**Calculated defect formation energy and gap between filled and empty levels for point defects in crystals that contain fluorine**

The table lists the defect formation energy and gap between filled and empty levels of 6 point defects in crystals that contain fluorine, calculated with LDA in Quantum ESPRESSO 7.5.

| crystal | crystal structure | defect | defect formation energy (eV) | gap between filled and empty levels (eV) |
|---|---|---|---|---|
| Sr2CaF6 | P-3m1 | H interstitial, cell of 37 atoms | 2.3 | 2.4 |
| SnF2 | P2_12_12_1 | Cu interstitial, cell of 25 atoms | 2.5 | 0.0 |
| MgZnF4 | Cmmm | Zn-on-Mg antisite, cell of 24 atoms | 3.9 | 4.4 |
| CaClF | P4/nmm | Cl vacancy, +0.75% biaxial strain in the (001) plane, cell of 23 atoms | 4.9 | 0.2 |
| SrF2 | fluorite | F vacancy, cell of 23 atoms | 7.1 | 0.1 |
| CaF2 | fluorite | Ca interstitial, cell of 25 atoms | 16.8 | 0.6 |

Across these crystals, the gap between filled and empty levels does not follow the defect formation energy in any clear way.

Each defect is neutral, and its energy counts the exchanged atoms against the pure elements.